Listed below are 14 crystals that contain oxygen, each with its volume per atom and minimum direct gap as calculated with PBEsol in VASP.

```
crystal              volume per atom (Å³)  minimum direct gap (eV)
NbPO5 (P4/nmm)                       12.0                      3.6
KHf2SbO6 (I-42m)                     13.1                      1.9
SnO2 (fluorite)                      11.0                      1.6
HfSiO4 (P-6m2)                       22.9                      4.9
Ba2In2O5 (Ima2)                      16.8                      1.0
ZrZnO3 (I4/mcm)                      12.3                      0.6
NbAlSn2O6 (Amm2)                     12.3                      1.5
WTeO6 (P2/m)                         14.8                      1.0
NaLiLa2Ti4O12 (P1)                   11.4                      2.3
BaSnP2O8 (C2/m)                      14.2                      4.0
Hf3TiO8 (P-43m)                      10.5                      3.5
Sr3Hf2SnO9 (P4/mmm)                  13.6                      3.4
LaAl2SbO6 (R32)                      10.6                      1.9
TaNbAg2O6 (C2)                       16.0                      1.5
```

Within this set, knowing the volume per atom gives no clear indication of the minimum direct gap.